**Data on crystals of three elements: degrees of spin polarisation near the Fermi level**

For 10 crystals of three elements, the degrees of spin polarisation near the Fermi level given here were obtained from PBE calculations carried out with SIESTA 5.4.2. Each structure entered these calculations after a prior relaxation with LDA. The mean atomic mass listed in the table is not a result of the calculations but follows directly from the chemical formula.

```json
[
  {"crystal": "AlCo6W (P4/mmm)", "mean atomic mass (u)": 70.55, "degree of spin polarisation (%)": 25},
  {"crystal": "TiGaO3 (R3c)", "mean atomic mass (u)": 33.12, "degree of spin polarisation (%)": 99},
  {"crystal": "TaCrC2 (R-3m)", "mean atomic mass (u)": 64.24, "degree of spin polarisation (%)": 30},
  {"crystal": "TiTaO4 (P-4m2)", "mean atomic mass (u)": 48.80, "degree of spin polarisation (%)": 82},
  {"crystal": "LaCo3B (Pm-3m)", "mean atomic mass (u)": 65.30, "degree of spin polarisation (%)": 51},
  {"crystal": "AlCo6Mo (P4/mmm)", "mean atomic mass (u)": 59.57, "degree of spin polarisation (%)": 23},
  {"crystal": "TiAlO3 (R3c)", "mean atomic mass (u)": 24.57, "degree of spin polarisation (%)": 100},
  {"crystal": "LiFeS2 (P-3m1)", "mean atomic mass (u)": 31.73, "degree of spin polarisation (%)": 97},
  {"crystal": "NbMnGe (P-62m)", "mean atomic mass (u)": 73.49, "degree of spin polarisation (%)": 25},
  {"crystal": "GaInCo4 (P-6m2)", "mean atomic mass (u)": 70.05, "degree of spin polarisation (%)": 66}
]
```

In general, a higher degree of spin polarisation near the Fermi level goes along with a lower mean atomic mass in this set. The tendency does not hold for every pair. GaInCo4 has the higher degree of spin polarisation near the Fermi level (66 % against 23 % for AlCo6Mo), yet its mean atomic mass of 70.05 u is higher than that of AlCo6Mo, at 59.57 u. Of all the crystals in the table, TiAlO3 shows the highest degree of spin polarisation near the Fermi level (100 %) and AlCo6Mo the lowest (23 %).